### A table of point defects in crystals that contain selenium with change in volume per atom and distance to the site's neighbours

Here are 13 point defects in crystals that contain selenium. We calculated their change in volume per atom and distance to the site's neighbours with CHGNet 0.3.0+D3(BJ), using the chgnet package.

```
crystal	crystal structure	defect	change in volume (%)	mean distance to neighbours (Å)
MoSeS	R3m	6.25% Cl, −3% biaxial strain in the (0001) plane	0.39	2.473
Sn2SeS3	Cm	16.7% Cl	1.66	2.777
Mo2SeS3	P3m1	16.7% P	-1.28	2.437
WSeS	Cm	25% As	-1.14	2.546
Sn3Se4S2	P-3m1	Cl-doped, cell of 36 atoms	0.65	2.731
Cd3HgSeS3	P3m1	Al-doped, cell of 32 atoms	-1.50	2.273
HfSnSe4	P-3m1	Cl-doped, cell of 24 atoms	0.13	2.831
Mo2TeSe3	P3m1	Bi-doped, cell of 24 atoms	4.10	2.770
Ga3InSe3S	P3m1	Sn-doped, cell of 32 atoms	-0.12	2.654
W2TeSe2S	P3m1	12.5% P	-0.58	2.448
Hg6TeSe3S2	P3m1	Cl-doped, cell of 48 atoms	0.40	2.821
Gd2SeO2	P-3m1	8.33% F	0.03	2.414
InSe	R3m	25% Ir	-8.48	2.479
```

Now compare the distance to the site's neighbours with the change in volume per atom. A larger distance to the site's neighbours mostly comes with a larger change in volume per atom. Here's an exception. The distance to the site's neighbours of InSe with 25% Ir, 2.479 Å, is larger than the 2.414 Å of Gd2SeO2 with 8.33% F. Even so, the change in volume per atom of InSe with 25% Ir is smaller: −8.48 %, where Gd2SeO2 with 8.33% F has 0.03 %. Now group them. Crystals that contain tin: 3 of them, mean distance to the site's neighbours 2.780 Å. All the others: mean distance to the site's neighbours 2.531 Å.